The effective hole mass and effective electron mass of 14 crystals that contain zinc were calculated with PBE, using Quantum ESPRESSO, and are given in the table. All structures had been relaxed with PBEsol before these calculations. Mean atomic mass is taken from the formula alone.

\begin{tabular}{lrrr}
\hline
crystal & hole mass (mₑ) & electron mass (mₑ) & mean atomic mass (u) \\
\hline
MgZnSi2O6 (C2/c) & 4.9 & 0.458 & 24 \\
ZnSiN2 (R3m) & 0.6 & 0.230 & 30 \\
Ca2ZnN2 (I4/mmm) & 0.8 & 1.216 & 35 \\
ZnO (wurtzite) & 0.5 & 0.156 & 41 \\
Zn3CdO4 (Amm2) & 0.3 & 0.111 & 47 \\
MgZn4Se5 (R3m) & 0.3 & 0.113 & 68 \\
Zn2Cd4SeS5 (P3m1) & 0.4 & 0.122 & 68 \\
Zn2TeS (R3m) & 0.2 & 0.124 & 73 \\
ZnCd3Se2S2 (Pm) & 0.2 & 0.097 & 78 \\
Zn4TeSe3 (P3m1) & 0.3 & 0.097 & 78 \\
ZnHgS2 (P3m1) & 0.2 & 0.078 & 83 \\
MgZn3Hg2Se6 (Cc) & 0.2 & 0.063 & 91 \\
MgZnCd2Te4 (P-4m2) & 0.2 & 0.102 & 103 \\
MgZnCd2Te4 (I-4) & 0.2 & 0.103 & 103 \\
\hline
\end{tabular}

The effective electron mass of Ca2ZnN2, 1.216 mₑ, is the largest in the table. That of MgZn3Hg2Se6, 0.063 mₑ, is the smallest. Effective electron mass tends to be smaller where mean atomic mass is higher. Compare Zn2TeS and Zn3CdO4. Zn2TeS has a higher mean atomic mass (73 u vs 47 u), but its effective electron mass is larger: 0.124 mₑ vs 0.111 mₑ.